The table below lists Poisson's ratio and longitudinal speed of sound for 8 crystals of space group C2/m that contain bismuth, all calculated with PBEsol in the unnamed plane-wave code.

<table>
<tr><th>crystal</th><th>Poisson's ratio</th><th>longitudinal speed of sound (km/s)</th></tr>
<tr><td>Ba2TaBiO6</td><td>0.349</td><td>4.9</td></tr>
<tr><td>Co2CuBiO4</td><td>0.328</td><td>5.4</td></tr>
<tr><td>Bi8TeSe3O8</td><td>0.313</td><td>3.7</td></tr>
<tr><td>Cs2BiSbTe4</td><td>0.268</td><td>2.8</td></tr>
<tr><td>Bi4AsIO4</td><td>0.252</td><td>3.5</td></tr>
<tr><td>Ba2SrCaAg4Bi4</td><td>0.249</td><td>3.1</td></tr>
<tr><td>Tl2BiSbTe4</td><td>0.249</td><td>2.9</td></tr>
<tr><td>Ba2SrCaLi4Bi4</td><td>0.189</td><td>3.3</td></tr>
</table>

There is a tendency for Poisson's ratio and longitudinal speed of sound to rise together: where the Poisson's ratio is higher, the longitudinal speed of sound is usually higher too. An exception shows up with Cs2BiSbTe4, whose Poisson's ratio of 0.268 is higher than that of Ba2SrCaLi4Bi4 (0.189). Its longitudinal speed of sound, 2.8 km/s, is nonetheless lower than the 3.3 km/s of Ba2SrCaLi4Bi4. Ba2TaBiO6 has the highest Poisson's ratio here (0.349), and Ba2SrCaLi4Bi4 the lowest (0.189).